We calculated the density of states near the Fermi level and surface energy for 10 films that contain oxygen with PBEsol in Quantum ESPRESSO 7.5. The results are given in the table.

| crystal | crystal structure | film | DOS within 0.2 eV of the Fermi level (states/eV per atom) | surface energy (J/m²) |
|---|---|---|---|---|
| TiTaO4(010) | Cmmm | 13.5 Å | 0.4 | 0.6 |
| Sr2CuO4(001) | I4/mmm | 12.2 Å | 0.6 | 0.6 |
| MnO(001) | rock salt | 17.4 Å | 0.5 | 0.6 |
| TiVO4(100) | I-4m2 | 5.6 Å | 0.3 | 0.7 |
| Ca2CuCl2O2(100) | I4/mmm | 7.7 Å | 0.3 | 0.8 |
| MgPdO2(10-10) | R-3m | 3.5 Å | 0.7 | 0.9 |
| HfTiW2O8(010) | Cmmm | 3.4 Å | 0.6 | 1.4 |
| LiOsO3(11-20) | R3c | 5.0 Å | 0.6 | 1.4 |
| CrCo2Pd3O6(010) | C2/m | 12.8 Å | 0.5 | 1.6 |
| IrO2(110) | Pa-3 | 3.4 Å | 0.3 | 2.0 |

In this table, the density of states near the Fermi level and the surface energy showed no clear relation to each other.